### The mean nearest-neighbour distance, band gap and energy above the bulk of sheets that contain oxygen

Each row of the table is one of 16 sheets that contain oxygen. The columns give the mean nearest-neighbour distance, band gap and energy above the bulk from rev-vdW-DF2 calculations. VASP was used for all of them.

| crystal | form | mean nearest-neighbour distance (Å) | band gap (eV) | energy above the bulk (J/m²) |
|---|---|---|---|---|
| B2O3 | 2 layers | 1.3739 | 4.939 | 0.28 |
| Bi2BrClO2 | 2 layers | 2.5994 | 2.327 | 0.34 |
| SnPbCl2O2 | single layer | 2.2189 | 2.097 | 0.16 |
| PtO2 | single layer | 2.0458 | 1.652 | 0.37 |
| Sb2S2O | 2 layers | 2.3079 | 1.467 | 0.43 |
| AgNO2 | single layer | 1.4751 | 1.181 | 0.44 |
| Tl4O3 | 2 layers | 2.3792 | 0.976 | 0.31 |
| NiO2 | 2 layers | 1.8760 | 0.962 | 0.31 |
| Bi2S2O | 2 layers | 2.5146 | 0.704 | 0.60 |
| NiPtO4 | 2 layers | 1.9238 | 0.458 | 0.34 |
| CoSO | single layer | 2.0143 | 0.000 | 0.64 |
| CuPbO2 | 2 layers | 2.0543 | 0.000 | 0.62 |
| Tl3As5O9 | 2 layers | 1.9394 | 0.000 | 1.33 |
| WMoO6 | 3 layers | 1.8106 | 0.000 | 0.31 |
| CuO2 | 2 layers | 1.9342 | 0.000 | 0.51 |
| AlGaO3 | 2 layers | 1.8346 | 0.000 | 0.91 |

Of all crystals in the table, Tl3As5O9 has the highest energy above the bulk, at 1.33 J/m². The lowest energy above the bulk belongs to SnPbCl2O2, at 0.16 J/m². Look at the band gap and the energy above the bulk side by side. Where the band gap is larger, the energy above the bulk is mostly lower. One exception is AgNO2 against WMoO6. AgNO2 has the larger band gap (1.181 eV against 0.000 eV). Yet its energy above the bulk is higher: 0.44 J/m² against 0.31 J/m².